**Crystals of space group I-4m2: Poisson's ratio, effective electron mass, formation energy and volume per atom**

Each of the 14 crystals of space group I-4m2 in this table has its Poisson's ratio, effective electron mass, formation energy and volume per atom given, calculated with PBE in GPAW.

| crystal | Poisson's ratio | electron mass (mₑ) | formation energy (eV/atom) | volume per atom (Å³) |
|---|---|---|---|---|
| ZrGeO4 | 0.3524 | 0.626 | -2.434 | 12.75 |
| HfGeO4 | 0.3481 | 0.509 | -2.443 | 12.74 |
| Zn2HgSe2S | 0.3210 | 0.050 | -0.559 | 24.52 |
| Zn2CdSe2S | 0.3189 | 0.098 | -0.693 | 24.20 |
| MgZn2Se2S | 0.3179 | 0.150 | -0.907 | 23.41 |
| LuYP2O8 | 0.2992 | 0.493 | -2.952 | 12.09 |
| YScP2O8 | 0.2934 | 3.430 | -2.899 | 11.58 |
| CsRbK2I2Br2 | 0.2849 | 0.381 | -1.713 | 47.67 |
| Zn3Te2S | 0.2833 | 0.100 | -0.537 | 26.00 |
| AlIn2P3 | 0.2743 | 0.102 | -0.368 | 24.33 |
| Al2TlP3 | 0.2696 | 0.115 | -0.340 | 23.05 |
| Al2GaSb2As | 0.2501 | 0.044 | -0.248 | 27.73 |
| Si5Sn | 0.2273 | 0.293 | 0.096 | 22.73 |
| Si4GeSn | 0.2185 | 0.291 | 0.097 | 23.29 |

Crystals with a higher Poisson's ratio mostly have a lower formation energy. YScP2O8 and Zn2HgSe2S are one counterexample. The Poisson's ratio of Zn2HgSe2S (0.3210) is higher than that of YScP2O8 (0.2934), but the formation energy of Zn2HgSe2S (-0.559 eV/atom) is higher than that of YScP2O8 (-2.899 eV/atom). Mean Poisson's ratio: 0.3233 for the 4 crystals that contain oxygen, 0.2766 for all others.